## Computed shear modulus, Poisson's ratio and elastic constant C44 for crystals that contain titanium

The shear modulus, Poisson's ratio and elastic constant C44 of 8 crystals that contain titanium were computed with rigid-ion Morse. LAMMPS 22 Jul 2025 was used for all runs, and the table shows the results.

| crystal | shear modulus (GPa) | Poisson's ratio | C44 (GPa) |
|---|---|---|---|
| Ti2AlCuO6 (R3) | 80.6 | 0.313 | 55 |
| BaTiFe2O6 (R3) | 66.4 | 0.311 | 51 |
| Ti2MnZnO6 (R3) | 70.5 | 0.299 | 47 |
| MgTi2NiO6 (R3) | 81.0 | 0.294 | 59 |
| BaSr2ZrTi2O9 (P-3m1) | 90.8 | 0.272 | 85 |
| Ba3Ti2SnO9 (P4/mmm) | 90.8 | 0.261 | 118 |
| SrTiO3 (P4/mbm) | 96.3 | 0.261 | 126 |
| CaTi2ZnO6 (P4/mmm) | 100.3 | 0.255 | 111 |

At the top of the range in elastic constant C44 is SrTiO3, with 126 GPa. At the bottom is Ti2MnZnO6, with 47 GPa. In general, a higher elastic constant C44 goes with a higher shear modulus. An exception to the trend: BaTiFe2O6 has a higher elastic constant C44 than Ti2MnZnO6 (51 GPa against 47 GPa), but a lower shear modulus (66.4 GPa against 70.5 GPa).